Calculations with PET-OMat-S in UPET gave the elastic constant C11, Young's modulus and lattice parameter c for 9 crystals of space group P4/nmm that contain chlorine, which are tabulated below.

```
crystal   C11 (GPa)  Young's modulus (GPa)  c (Å)
HfBrCl       152.80                    142   6.46
YClO         150.07                     79   6.70
LaClO        128.10                     82   6.97
ZrBrCl        99.71                     91   6.59
CaClF         95.67                     61   6.91
SrClF         83.28                     60   7.05
BaClF         67.93                     47   7.37
CsLiCl2       26.62                     17   9.64
CsLiBrCl      22.30                     16   9.74
```

The lattice parameter c ranged from 6.46 Å for HfBrCl to 9.74 Å for CsLiBrCl. The data showed a general tendency for the Young's modulus to be lower where the lattice parameter c was larger. The tendency did not hold for LaClO compared with YClO: with a larger lattice parameter c (6.97 Å against 6.70 Å), LaClO had a higher Young's modulus, 82 GPa against 79 GPa. The lattice parameter c increased monotonically down the group in the series CaClF 6.91 Å, SrClF 7.05 Å, BaClF 7.37 Å.